**Calculated Young's modulus, density, Poisson's ratio and longitudinal speed of sound of crystals that contain tin**

We calculated the Young's modulus, density, Poisson's ratio and longitudinal speed of sound of 10 crystals that contain tin with PET-OMAD-S in UPET and list the results below.

```
crystal     structure  Young's modulus (GPa)  density (g/cm³)  Poisson's ratio  longitudinal speed of sound (km/s)
GeSnO4         I4_1md                    241              6.5            0.298                                 7.0
Si8GeSn           R3m                    105              3.2            0.275                                 6.4
Nb5Sn3         I4/mcm                    206              9.0            0.281                                 5.4
Si2GeSn         P-4m2                     92              4.3            0.266                                 5.2
GeSnSe2        P4/mmm                     71              6.1            0.312                                 4.0
Cu3AuSn4        P-6m2                     88              9.3            0.327                                 3.7
AuPdSnSb         P3m1                     74             10.6            0.375                                 3.6
ZnHgSnSeS3         P1                     44              5.4            0.264                                 3.2
InAu2Sn         P-3m1                     63             11.8            0.376                                 3.1
GeSnSe4           I-4                     22              5.0            0.223                                 2.3
```

Ordered by density, the crystals fall roughly into the same order of Poisson's ratio. One departure from this trend concerns Nb5Sn3 and GeSnSe2. Although the density of Nb5Sn3 is higher (9.0 g/cm³ versus 6.1 g/cm³), its Poisson's ratio is lower (0.281 versus 0.312). The lowest density, 3.2 g/cm³, belongs to Si8GeSn, and the highest, 11.8 g/cm³, to InAu2Sn. Averaged over the 3 crystals that contain gold, the density is 10.6 g/cm³, against 5.6 g/cm³ for the rest.